Work function and net spin moment per atom of films with (100) faces

Listed here are 8 films with (100) faces with their work function and net spin moment per atom, all calculated at the RPBE level using SIESTA. Relaxation of the structures had been done with PBEsol ahead of these runs.

```
crystal         crystal structure    film  work function (eV)  net moment per atom (μB)
TiNbO4(100)                 I-4m2   5.9 Å                 3.4                     0.040
Sr2NbRuO6(100)               I4/m  11.1 Å                 3.5                     0.100
NbVO4(100)                  I-4m2   3.9 Å                 4.4                     0.300
VO2(100)                   rutile   4.5 Å                 5.2                     0.333
Ni4Pt(100)                   C2/m  10.8 Å                 4.4                     0.631
Mn2Sb(100)                 P4/nmm   9.7 Å                 3.8                     1.677
Mn2Fe2Co(100)                C2/m  11.5 Å                 3.5                     2.130
Mn2FeSn(100)                 Ama2   4.2 Å                 4.1                     2.303
```

- Mn2FeSn(100) has the largest net spin moment per atom in the table (2.303 μB), and TiNbO4(100) the smallest net spin moment per atom (0.040 μB).
- Across these crystals, the net spin moment per atom shows no clear trend with the work function.
- The mean net spin moment per atom is 2.037 μB for the 3 crystals that contain manganese and 0.281 μB for the others.